Table of volume per atom, maximum atomic spin moment and density for crystals that contain titanium

The table lists the volume per atom, maximum atomic spin moment and density of 10 crystals that contain titanium. All values were calculated with PBE in VASP.

| crystal | volume per atom (Å³) | max. spin moment of an atom (μB) | density (g/cm³) |
|---|---|---|---|
| La3TiAl2O9 (P4/mmm) | 11.550 | 0.51 | 6.350 |
| TiAlAs2 (P-4m2) | 24.278 | 0.73 | 3.842 |
| TiWO4 (Imm2) | 18.311 | 0.83 | 4.469 |
| Ti3CoRuMo (P4mm) | 14.568 | 0.53 | 7.590 |
| CaTi4O8 (R-3m) | 13.300 | 0.47 | 3.453 |
| Ti2ZnNiO6 (R3) | 10.448 | 1.53 | 5.019 |
| TiV2WSe8 (C2/m) | 20.372 | 1.46 | 6.557 |
| PrTiSO2 (P4/mmm) | 15.158 | 2.19 | 5.540 |
| HfTiV2O8 (Immm) | 10.884 | 1.00 | 5.800 |
| TiAu (WC type) | 17.439 | 0.54 | 11.656 |

Knowing the volume per atom of a crystal here says little about its maximum atomic spin moment. The mean volume per atom is 13.275 Å³ for the 6 crystals that contain oxygen and 19.164 Å³ for all others.

PBE typically overestimates volumes slightly. As a result, the densities are slightly lower than measured.